Here are the surface energy, electron affinity and ionisation energy I got for 11 films that contain phosphorus. All values were calculated in VASP with LDA.

| crystal | crystal structure | film | surface energy (J/m²) | electron affinity (eV) | ionisation energy (eV) |
|---|---|---|---|---|---|
| Al2Ga2As3P(11-20) | R3m | 5.9 Å | 0.934 | 5.27 | 5.46 |
| Ga3AsP2(100) | I-4m2 | 5.8 Å | 0.977 | 5.27 | 5.35 |
| Ga3SbAsP(11-20) | P3m1 | 6.0 Å | 0.748 | 5.09 | 5.18 |
| B2PN(11-20) | R3m | 8.6 Å | 0.762 | 4.89 | 4.97 |
| Al2AsP(11-20) | R3m | 9.9 Å | 0.974 | 4.87 | 5.66 |
| ZnSnP2(110) | I-42d | 7.9 Å | 0.903 | 4.75 | 5.30 |
| Al2Ga3As2P3(11-20) | R3m | 7.8 Å | 0.923 | 4.47 | 5.51 |
| InBP2(11-20) | R3m | 3.6 Å | 0.341 | 4.41 | 5.55 |
| GaPO4(110) | C222_1 | 4.8 Å | 0.672 | 4.25 | 8.62 |
| In2SbP(11-20) | P3m1 | 8.7 Å | 0.460 | 4.07 | 5.14 |
| AlInAsP(11-20) | R3m | 4.0 Å | 0.643 | 3.94 | 5.73 |

- For the 3 crystals that contain indium, the electron affinity averaged 4.14 eV, compared with 4.86 eV for the remaining ones.
- There was a general tendency for a higher surface energy to go with a larger electron affinity.
- This did not hold for Al2Ga3As2P3(11-20) compared with Ga3SbAsP(11-20). With a higher surface energy of 0.923 J/m² against 0.748 J/m², Al2Ga3As2P3(11-20) still had a smaller electron affinity, 4.47 eV against 5.09 eV.